Calculations with AM05 in VASP 6.6.1 gave the Poisson's ratio, lattice parameter a, elastic constant C44 and transverse speed of sound shown here. The set covers 6 crystals with the antifluorite structure.

\begin{tabular}{lrrrr}
\hline
crystal & Poisson's ratio & a (Å) & C44 (GPa) & transverse speed of sound (km/s) \\
\hline
Rb2O & 0.34 & 6.7748 & 3.5 & 1.480 \\
Mg2Pb & 0.27 & 6.8756 & 22.0 & 1.954 \\
K2O & 0.30 & 6.4038 & 7.8 & 2.345 \\
Mg2Sn & 0.24 & 6.7699 & 29.8 & 2.729 \\
Mg2Ge & 0.18 & 6.3778 & 43.0 & 3.740 \\
Mg2Si & 0.18 & 6.3275 & 46.5 & 4.820 \\
\hline
\end{tabular}

In most cases, where the elastic constant C44 is higher, the Poisson's ratio is lower.